### Results for gallium vacancies, maximum atomic spin moment, maximum shift of a host atom and defect formation energy

Here are calculated values for 15 gallium vacancies, covering maximum atomic spin moment, maximum shift of a host atom and defect formation energy, obtained with PBE using the unnamed plane-wave code.

```
crystal,crystal structure,defect,max. spin moment of an atom (μB),max. shift of a host atom (Å),defect formation energy (eV)
Ga3InSb2As2,P3m1,"Ga vacancy (site 2 of 3), +1.6% biaxial strain in the (0001) plane, cell of 31 atoms",0.06,0.33,2.16
GaSe,–,"Ga vacancy, sheet, cell of 63 atoms",0.13,1.31,2.60
Sc3GaO6,R-3,"Ga vacancy, cell of 39 atoms",0.32,0.16,9.15
LuGaIn2O6,R3,"Ga vacancy, cell of 39 atoms",0.35,0.30,9.26
Al2GaInO6,R3,"Ga vacancy, cell of 39 atoms",0.36,0.27,8.65
AlGaO3,R32,"Ga vacancy, cell of 39 atoms",0.42,0.36,8.40
Ga3InO6,R3,"Ga vacancy (site 1 of 3), cell of 39 atoms",0.44,0.39,8.37
GaIn3N4,P-43m,"Ga vacancy, cell of 31 atoms",0.47,0.42,6.98
GaF3,R-3c,"Ga vacancy, cell of 31 atoms",0.49,0.61,13.71
Sc3AlGa2N6,Cm,"Ga vacancy (site 1 of 2), cell of 35 atoms",0.49,0.30,6.86
GaInN2,Cm,"Ga vacancy (site 2 of 3), cell of 35 atoms",0.50,0.35,6.80
YAlGa4N6,Cm,"Ga vacancy (site 2 of 2), cell of 35 atoms",0.50,0.21,7.07
ScGa2N3,P6_3mc,"Ga vacancy (site 1 of 2), cell of 47 atoms",0.57,0.24,6.88
CaGa4O7,C2/c,"Ga vacancy (site 2 of 2), cell of 23 atoms",0.65,0.50,9.41
AlGa3O6,Cm,"Ga vacancy (site 2 of 3), cell of 39 atoms",0.65,0.17,8.94
```

The maximum shift of a host atom is largest for the Ga vacancy in GaSe, at 1.31 Å, and smallest for the Ga vacancy in Sc3GaO6, at 0.16 Å. Sorting by maximum atomic spin moment tells little about the maximum shift of a host atom here, as the two do not appear to be related.